### Crystals that contain chromium: net spin moment per atom and band gap on the k-point mesh

This page collects 10 crystals that contain chromium together with their net spin moment per atom and band gap on the k-point mesh, which we calculated with r2SCAN using VASP. Structure relaxation was done separately with PBE+U before the calculations shown here. A gap below 0.1 eV counts as zero. While the other values are calculated, the mean atomic mass is read off from the composition given by the formula. The calculations cannot confirm that all of these crystals can be produced, and some of them have so far existed only on paper.

| crystal | structure | net moment per atom (μB) | gap on the k-point mesh (eV) | mean atomic mass (u) |
|---|---|---|---|---|
| Li3TiCr3O8 | C2/m | 0.20 | 2.03 | 23.5 |
| Ca2CrGaO5 | Ima2 | 0.00 | 1.71 | 31.3 |
| MnZn3Cr8O16 | C222 | 0.18 | 2.08 | 33.0 |
| Cr2SnO4 | Ama2 | 0.86 | 0.00 | 41.0 |
| YCr2SbO6 | C2/c | 0.00 | 1.23 | 41.1 |
| Sr3CrRu2O9 | Cmcm | 0.00 | 0.00 | 44.1 |
| Rb2CrAgF6 | Fm-3m | 0.30 | 2.83 | 44.5 |
| CrAgSbO4 | Imma | 0.00 | 0.14 | 49.4 |
| BaCrInO4 | P-6 | 0.14 | 2.05 | 52.6 |
| Cs2CrAg2O4 | C2/m | 0.22 | 0.00 | 66.4 |

In this table the band gap on the k-point mesh and the net spin moment per atom show no clear relation to each other.